**The change in volume per atom, maximum gap near the Fermi level and distance to the site's neighbours of titanium-doped crystals from calculation**

Listed below are the change in volume per atom, maximum gap near the Fermi level and distance to the site's neighbours of 7 titanium-doped crystals. All values were calculated with PBEsol in Quantum ESPRESSO 7.5.

| crystal | crystal structure | defect | change in volume (%) | max. gap near the Fermi level (eV) | mean distance to neighbours (Å) |
|---|---|---|---|---|---|
| YScInN3 | Imm2 | Ti-doped, cell of 30 atoms | −2.678 | 1.020 | 2.19 |
| ZrO2 | P2_1/c | Ti-doped, cell of 24 atoms | −1.868 | 3.034 | 2.09 |
| GeO2 | P4_2/mnm | Ti-doped, cell of 24 atoms | 1.433 | 1.869 | 1.94 |
| ZrHfO4 | P-4m2 | Ti-doped, cell of 24 atoms | −1.822 | 3.541 | 1.88 |
| Zr3HfO8 | Amm2 | Ti-doped, cell of 24 atoms | −1.671 | 3.545 | 1.88 |
| HfO2 | P2_1/c | Ti-doped, cell of 24 atoms | −1.735 | 2.989 | 2.08 |
| ScGaN2 | R-3m | Ti-doped, cell of 28 atoms | −1.118 | 1.235 | 2.13 |

Crystals with a larger maximum gap near the Fermi level tend to have a smaller distance to the site's neighbours. Ti-doped ZrO2 runs against this tendency: its maximum gap near the Fermi level is larger than that of Ti-doped GeO2 (3.034 eV vs. 1.869 eV), but its distance to the site's neighbours is larger (2.09 Å vs. 1.94 Å). The maximum gap near the Fermi level ranges from 1.020 eV for Ti-doped YScInN3 to 3.545 eV for Ti-doped Zr3HfO8.